**Maximum shift of a host atom, outward shift of the neighbours and defect formation energy for a set of silicon vacancies**

Below are the maximum shift of a host atom, outward shift of the neighbours and defect formation energy of 19 silicon vacancies. They come from PET-OMat-S calculations in UPET 0.3.1.

\begin{tabular}{lrrrrr}
\hline
crystal & crystal structure & defect & max. shift of a host atom (Å) & mean outward shift of neighbours (Å) & defect formation energy (eV) \\
\hline
Si5C & P-6m2 & Si vacancy (site 1 of 5), cell of 35 atoms & 0.73 & 0.436 & 1.88 \\
Si4SnC5 & P3m1 & Si vacancy (site 2 of 4), cell of 29 atoms & 0.38 & 0.330 & 6.92 \\
SiGeO4 & Cmmm & Si vacancy, cell of 47 atoms & 0.21 & 0.143 & 13.92 \\
Si3Ge3N8 & Pm & Si vacancy (site 2 of 3), cell of 27 atoms & 0.25 & 0.107 & 11.10 \\
Si4GeSn2C5 & P3m1 & Si vacancy (site 1 of 4), cell of 35 atoms & 0.39 & 0.097 & -0.76 \\
Si4GeC3 & Amm2 & Si vacancy (next to 3 C), cell of 31 atoms & 1.83 & 0.068 & -0.39 \\
CoNiSi4 & Imma & Si vacancy (next to 1 Co and 3 Ni), cell of 23 atoms & 0.07 & 0.000 & 1.81 \\
PdRuSi4 & R-3m & Si vacancy (10-fold site), cell of 23 atoms & 0.11 & -0.011 & 1.28 \\
TiSi2 & Fddd & Si vacancy, cell of 35 atoms & 0.09 & -0.015 & 1.29 \\
Ti3MoSi8 & Imm2 & Si vacancy (next to 2 Mo, 4 Si and 2 Ti), cell of 35 atoms & 0.15 & -0.025 & 0.66 \\
V6Ni16Si7 & Fm-3m & Si vacancy (site 2 of 2), cell of 28 atoms & 0.09 & -0.087 & 2.70 \\
La2Al3Si & P-6m2 & Si vacancy, cell of 23 atoms & 0.09 & -0.088 & 2.20 \\
Si11Sn & P-4m2 & Si vacancy (site 5 of 6), cell of 23 atoms & 1.08 & -0.121 & 3.24 \\
Si11Ge & Pmm2 & Si vacancy (site 6 of 7), cell of 23 atoms & 0.36 & -0.203 & 3.57 \\
Si3Ge & Cm & Si vacancy (site 1 of 9), cell of 35 atoms & 0.42 & -0.215 & 3.34 \\
SiGe & zinc blende & Si vacancy, cell of 53 atoms & 0.22 & -0.220 & 2.63 \\
Si7Ge5 & Cm & Si vacancy (site 5 of 7), cell of 35 atoms & 0.34 & -0.272 & 3.01 \\
Si4Ge3Sn & P3m1 & Si vacancy (next to 1 Si and 3 Sn), cell of 31 atoms & 0.37 & -0.299 & 1.28 \\
Cd2SiGeAs4 & I-4 & Si vacancy, cell of 31 atoms & 0.63 & -0.568 & 2.35 \\
\hline
\end{tabular}

The largest maximum shift of a host atom in the table belongs to the Si vacancy in Si4GeC3 (1.83 Å). The smallest maximum shift of a host atom belongs to the Si vacancy in CoNiSi4 (0.07 Å). No clear trend connects the maximum shift of a host atom with the outward shift of the neighbours in this set. On average, the maximum shift of a host atom is 0.83 Å for the 4 crystals that contain carbon. For the rest, it is 0.30 Å. Neutral defects are assumed throughout. Energies refer to the pure elements as the source and sink of atoms.